# Table of change in volume per atom and density of states near the Fermi level for point defects in crystals that contain bismuth

In VASP, we ran r2SCAN calculations on 13 point defects in crystals that contain bismuth. The table holds the resulting change in volume per atom and density of states near the Fermi level.

```
crystal	crystal structure	defect	change in volume (%)	DOS within 0.4 eV of the Fermi level (states/eV per atom)
La2BiO2	I4/mmm	25% C	10.784	0.50
RuBiO3	R3c	Pb-doped, cell of 30 atoms	1.186	0.65
In2Pd2Bi	P3m1	8.33% Pb	1.090	0.39
Ga2InBi2Sb	P3m1	Si-doped, cell of 24 atoms	0.577	0.14
Ba2Bi	I4/mmm	25% Sn	0.294	0.40
Nb6BiSb	Pm-3	Sn-doped, cell of 32 atoms	0.220	0.72
Nb3Bi	Pm-3n	Cd-doped, cell of 32 atoms	-0.266	0.88
PtBiSb	R3	12.5% In	-0.484	0.33
Ba2Pd4BiAs3	I4mm	12.5% Cu	-0.659	0.34
Ga4BiAs3	Pmm2	16.7% Si	-1.003	0.14
InAu2Bi	P-6m2	25% Ag	-1.254	0.34
InTlBi2	Pmma	25% Mg	-1.834	0.46
PtBi	NiAs type	25% Sn	-2.805	0.42
```

If you sort the crystals by change in volume per atom, the density of states near the Fermi level column shows no clear pattern.